This table contains 8 crystals of space group Fmmm with their volume per atom and density, calculated with PBE in VASP 6.6.1. The mean atomic mass listed for each crystal follows directly from its formula.

```
crystal   volume per atom (Å³)  density (g/cm³)  mean atomic mass (u)
TiMo2Ge6                 15.68              7.9                    75
Ag                       18.83              9.5                   108
Al3Ir2                   20.34              7.6                    93
Ho2O                     20.97              9.1                   115
Na2Pt3S4                 21.77              6.4                    84
Ge2Sn                    22.26              6.6                    88
As                       23.20              5.4                    75
Cs                      117.47              1.9                   133
```

Crystals with a larger volume per atom tend to have a lower density. One exception: volume per atom is 18.83 Å³ for Ag and 15.68 Å³ for TiMo2Ge6, while density is 9.5 g/cm³ for Ag and 7.9 g/cm³ for TiMo2Ge6, so the density of Ag is higher despite its larger volume per atom. Mean atomic mass: 108 u for Ag, 75 u for TiMo2Ge6. This difference outweighs the larger volume per atom of Ag, which is therefore the denser crystal. Among the crystals listed, volume per atom is largest for Cs and smallest for TiMo2Ge6, with 117.47 Å³ and 15.68 Å³ respectively.